Maximum atomic spin moment and gap between filled and empty levels of point defects in crystals that contain chlorine

The maximum atomic spin moment and gap between filled and empty levels shown here for 8 point defects in crystals that contain chlorine were not measured but calculated, with HSE06 as implemented in the unnamed code. Structural relaxation had been carried out separately, with PBE, prior to these calculations.

| crystal | crystal structure | defect | max. spin moment of an atom (μB) | gap between filled and empty levels (eV) |
|---|---|---|---|---|
| LiAgCl2 | Pmn2_1 | H interstitial, +0.5% biaxial strain in the (001) plane, cell of 33 atoms | 0.20 | 1.33 |
| CaClF | P6_3/mmc | Ca vacancy, cell of 23 atoms | 0.25 | 0.00 |
| La2SbClF2 | P4mm | F vacancy, cell of 23 atoms | 0.05 | 0.45 |
| NaLiBrCl | R3m | S-doped, −1.5% biaxial strain in the (0001) plane, cell of 28 atoms | 0.57 | 0.00 |
| BaSrCa2N2Cl2 | R3m | Te-doped, cell of 32 atoms | 0.22 | 0.00 |
| PbSbClO2 | Cmcm | Ga-doped, cell of 30 atoms | 0.20 | 1.65 |
| Na4Li2MnCl8 | I4/mmm | Br-doped, cell of 30 atoms | 4.51 | 5.29 |
| Ba2BiSbCl2O4 | Amm2 | Cl vacancy (21-fold site), cell of 29 atoms | 0.02 | 0.69 |

The largest maximum atomic spin moment in the table was found for Br-doped Na4Li2MnCl8 (4.51 μB), the smallest for the Cl vacancy in Ba2BiSbCl2O4 (0.02 μB). The gap between filled and empty levels did not follow the maximum atomic spin moment in any recognizable way among these crystals. Separating the 3 crystals that contain lithium from the others gave a mean maximum atomic spin moment of 1.76 μB for the former and 0.15 μB for the latter.